**Mean nearest-neighbour distances for a set of crystals of space group R3m**

The mean nearest-neighbour distances shown below were computed for 20 crystals of space group R3m using LDA in SIESTA. The mean atomic mass listed in the table follows from the formula alone and was not computed.

```json
[
  {"crystal": "B2CS", "mean atomic mass (u)": 16, "mean nearest-neighbour distance (Å)": 1.685},
  {"crystal": "ZnAl3GaCdO8", "mean atomic mass (u)": 33, "mean nearest-neighbour distance (Å)": 1.929},
  {"crystal": "VBiC2", "mean atomic mass (u)": 71, "mean nearest-neighbour distance (Å)": 2.005},
  {"crystal": "ZnSnO3", "mean atomic mass (u)": 46, "mean nearest-neighbour distance (Å)": 2.029},
  {"crystal": "Ti7TaC4", "mean atomic mass (u)": 47, "mean nearest-neighbour distance (Å)": 2.078},
  {"crystal": "TiBiO3", "mean atomic mass (u)": 61, "mean nearest-neighbour distance (Å)": 2.096},
  {"crystal": "GePb4C3", "mean atomic mass (u)": 117, "mean nearest-neighbour distance (Å)": 2.346},
  {"crystal": "Zn2TeS", "mean atomic mass (u)": 73, "mean nearest-neighbour distance (Å)": 2.389},
  {"crystal": "WS2", "mean atomic mass (u)": 83, "mean nearest-neighbour distance (Å)": 2.392},
  {"crystal": "Mg5SeS4", "mean atomic mass (u)": 33, "mean nearest-neighbour distance (Å)": 2.452},
  {"crystal": "AlInSbP", "mean atomic mass (u)": 74, "mean nearest-neighbour distance (Å)": 2.477},
  {"crystal": "MoTeS", "mean atomic mass (u)": 85, "mean nearest-neighbour distance (Å)": 2.511},
  {"crystal": "Hg5Se2S3", "mean atomic mass (u)": 126, "mean nearest-neighbour distance (Å)": 2.559},
  {"crystal": "Cd5Te2SeS2", "mean atomic mass (u)": 96, "mean nearest-neighbour distance (Å)": 2.583},
  {"crystal": "MnZnTe2", "mean atomic mass (u)": 94, "mean nearest-neighbour distance (Å)": 2.612},
  {"crystal": "Na2Li2AsBr", "mean atomic mass (u)": 36, "mean nearest-neighbour distance (Å)": 2.651},
  {"crystal": "BiP", "mean atomic mass (u)": 120, "mean nearest-neighbour distance (Å)": 2.753},
  {"crystal": "Ga2Ge2Te5", "mean atomic mass (u)": 103, "mean nearest-neighbour distance (Å)": 2.785},
  {"crystal": "ScGe3BiTe6", "mean atomic mass (u)": 112, "mean nearest-neighbour distance (Å)": 2.865},
  {"crystal": "GeBi2Te4", "mean atomic mass (u)": 143, "mean nearest-neighbour distance (Å)": 3.019}
]
```

Of all entries, GeBi2Te4 shows the largest mean nearest-neighbour distance and B2CS the smallest. Crystals with a larger mean nearest-neighbour distance tend to have a higher mean atomic mass as well. Not every pair follows this pattern. Although Na2Li2AsBr has a larger mean nearest-neighbour distance than GePb4C3, 2.651 Å versus 2.346 Å, its mean atomic mass of 36 u is lower than that of GePb4C3, which is 117 u.